**Calculated work function, density of states near the Fermi level and net spin moment per atom of films that contain copper**

Using VASP with PBEsol, the work function, density of states near the Fermi level and net spin moment per atom were computed for 6 films that contain copper. The table below summarises the results. The crystal structures had been relaxed with PBE before these calculations were made.

| crystal | crystal structure | film | work function (eV) | DOS within 0.2 eV of the Fermi level (states/eV per atom) | net moment per atom (μB) |
|---|---|---|---|---|---|
| Co3NiCu2(100) | C2/m | 8.3 Å | 5.1 | 1.4 | 0.940 |
| Fe2CuAuP2(001) | – | 8 Å, P at the surface | 4.4 | 1.2 | 1.125 |
| Fe2CuAuSb2(001) | – | 8 Å, Sb at the surface | 4.2 | 1.2 | 0.963 |
| Fe2CuAuBi2(001) | – | 8 Å, Bi at the surface | 3.9 | 1.1 | 0.889 |
| MnAl2Cu(110) | P4/mmm | 8.0 Å | 4.7 | 0.6 | 0.674 |
| FeCuSe2(11-20) | P3m1 | 5.9 Å | 5.4 | 0.5 | 0.589 |

On the whole, where the net spin moment per atom was larger, the density of states near the Fermi level was higher too. One exception was Fe2CuAuP2(001), whose net spin moment per atom of 1.125 μB was larger than the 0.940 μB of Co3NiCu2(100), while its density of states near the Fermi level, 1.2 states/eV per atom, was lower than that of Co3NiCu2(100), 1.4 states/eV per atom.